The following table contains calculated values of the effective electron mass and band gap for 6 crystals of space group P-1. The calculations were carried out in CP2K with LDA. All calculations were performed on structures previously relaxed with HSE06+D3. The mean atomic mass is included for reference. It is obtained from the formula, not from the calculations.

| crystal | mean atomic mass (u) | electron mass (mₑ) | band gap (eV) |
|---|---|---|---|
| H27C17S | 5.9 | 4.2 | 2.649 |
| PH2C8SF3 | 14.5 | 3.8 | 1.593 |
| H15C14SO | 7.5 | 2.4 | 0.784 |
| TeH27C17 | 8.0 | 1.6 | 1.940 |
| HgH4C3NCl2 | 29.6 | 2.0 | 2.692 |
| H2C9S2I2N2 | 26.8 | 2.1 | 1.431 |

The smallest band gap is obtained for H15C14SO, with 0.784 eV, and the largest for HgH4C3NCl2, with 2.692 eV. In this set of crystals, the band gap shows no clear dependence on the mean atomic mass.

A band gap calculated with LDA usually underestimates the measured value.